## Computed elastic constant C33, Fermi velocity, bulk modulus and elastic constant C13 of selected crystals of three elements

The elastic constant C33, Fermi velocity, bulk modulus and elastic constant C13 shown for the following 8 crystals of three elements were obtained by calculation, with rVV10 as the method and the unnamed code as the code.

```
crystal,C33 (GPa),mean Fermi velocity (×10⁵ m/s),bulk modulus (GPa),C13 (GPa)
TiInP2 (P4/mmm),146.8,4.7,91,44.11
YInP2 (P4/mmm),132.9,5.2,74,39.73
ReSeS (R3m),56.2,2.6,46,34.66
CdSnS2 (P4/mmm),121.7,6.8,61,30.86
ReTeS (R3m),54.7,2.6,46,30.69
SnBiBr (P3m1),57.9,8.0,30,20.33
CoCuSe2 (P-4m2),39.4,2.5,31,19.18
ZnCoSe2 (P-4m2),31.0,2.5,26,15.89
```

Crystals with a higher elastic constant C33 tend to have a higher Fermi velocity as well. Compare TiInP2 with SnBiBr: the elastic constant C33 is 146.8 GPa for TiInP2 and 57.9 GPa for SnBiBr, so TiInP2 has the higher elastic constant C33. Its Fermi velocity, however, is lower, 4.7 ×10⁵ m/s against 8.0 ×10⁵ m/s.